The table lists the bulk modulus and effective hole mass of 6 crystals that contain copper. All values were calculated with r2SCAN in the unnamed plane-wave code.

```
crystal         structure  bulk modulus (GPa)  hole mass (mₑ)
Cu3AgO2              R-3m               84.56             0.6
CuCl          zinc blende               56.91             1.0
Ga2CuAgTe3Se           P1               52.98             0.2
Cu4Br3Cl            P-43m               51.18             0.7
Li4CuAg3S4          I-42m               60.26             0.3
Ga2CuPSe2           I-4m2               75.54             0.2
```

The bulk modulus ranges from 51.18 GPa for Cu4Br3Cl to 84.56 GPa for Cu3AgO2. No clear link between effective hole mass and bulk modulus appears here.